# Calculated minimum direct gap, effective electron mass and mean nearest-neighbour distance of crystals of space group P-3m1

This table gives the minimum direct gap, effective electron mass and mean nearest-neighbour distance of 10 crystals of space group P-3m1. The values come from optB88-vdW calculations run in CP2K.

```
crystal,minimum direct gap (eV),electron mass (mₑ),mean nearest-neighbour distance (Å)
GaInS2,0.6,0.13,2.474
Na2PtC2,0.4,0.14,1.966
K2PtC2,1.0,0.26,2.107
Rb2PtC2,1.1,0.30,2.172
CdH2O2,2.0,0.31,1.252
PtSnS4,1.3,0.42,2.522
CdGe2Cl6,2.7,0.48,2.706
Ge3I4Br2,1.1,0.52,3.011
SrCa2As2,1.8,0.68,2.990
Hf2CN4,2.8,1.04,1.720
```

In most cases, the crystal with the larger minimum direct gap also has the larger effective electron mass. Some pairs break this pattern. Against the trend, the effective electron mass of CdH2O2 is smaller than that of Ge3I4Br2, at 0.31 mₑ against 0.52 mₑ. This holds although the minimum direct gap of CdH2O2 is larger, at 2.0 eV against 1.1 eV. For the 4 crystals that contain platinum, the minimum direct gap averages 1.0 eV. For all others it averages 1.8 eV.